The table lists band gap and effective hole mass for 9 crystals of space group P3m1 that contain sulfur, calculated with PBEsol in GPAW. Before the property calculations, each structure was relaxed with PBE. Calculations of this kind do not show whether all of these crystals can be made. Some exist only on paper.

\begin{tabular}{lrr}
\hline
crystal & band gap (eV) & hole mass (mₑ) \\
\hline
MgPb2SeS2 & 0.523 & 0.212 \\
Zn3HgS4 & 0.662 & 0.362 \\
ZnCd5SeS5 & 0.598 & 0.356 \\
ZnPb2Te2S & 0.860 & 0.503 \\
MgZn2Cd3S6 & 1.304 & 0.400 \\
Zn2CdHgS4 & 0.587 & 0.276 \\
CdZnS2 & 1.117 & 0.381 \\
CaBe2CS & 1.158 & 0.493 \\
ZnCdHgS3 & 0.345 & 0.153 \\
\hline
\end{tabular}

No crystal in the table exceeds ZnPb2Te2S in effective hole mass (0.503 mₑ), and none falls below ZnCdHgS3 (0.153 mₑ). On the whole, the effective hole mass is larger for crystals whose band gap is larger.

An exception: MgZn2Cd3S6 has a larger band gap than ZnPb2Te2S (1.304 eV against 0.860 eV), yet its effective hole mass is smaller (0.400 mₑ against 0.503 mₑ). Mean effective hole mass: 0.264 mₑ for the 3 crystals that contain mercury, 0.391 mₑ for the remaining ones.